# Computed elastic constant C44, Poisson's ratio, longitudinal speed of sound and transverse speed of sound for crystals of space group P-4m2

The elastic constant C44, Poisson's ratio, longitudinal speed of sound and transverse speed of sound shown here for 15 crystals of space group P-4m2 come from SevenNet-l3i5 calculations run in SevenNet.

```
crystal     C44 (GPa)  Poisson's ratio  longitudinal speed of sound (km/s)  transverse speed of sound (km/s)
GaTlSb2         11.82            0.367                               2.837                              1.30
TiAlSb2         13.42            0.409                               3.755                              1.47
Ge3Pb           14.92            0.374                               3.310                              1.48
TiAlAs2         15.39            0.411                               4.736                              1.84
Lu2O3           18.18            0.347                               4.541                              2.20
In3AgP2Te2      20.53            0.311                               3.603                              1.89
Al2SbAs         27.43            0.328                               4.818                              2.44
In6SbAs2P3      28.86            0.283                               4.009                              2.21
GaInAs2         30.71            0.290                               4.098                              2.23
TiAlP2          31.91            0.375                               6.893                              3.08
ZnCuO2          32.00            0.430                               5.234                              1.83
CdSnP2          32.99            0.295                               4.312                              2.33
Si3Sn           37.17            0.272                               5.489                              3.07
Zn5CuO6         49.98            0.390                               5.596                              2.38
TiAlN2          80.75            0.349                               8.909                              4.29
```

There is a general tendency here: the transverse speed of sound is mostly higher where the elastic constant C44 is higher. ZnCuO2 doesn't follow this tendency: its elastic constant C44 is higher than that of Al2SbAs (32.00 GPa against 27.43 GPa), yet its transverse speed of sound is lower (1.83 km/s against 2.44 km/s).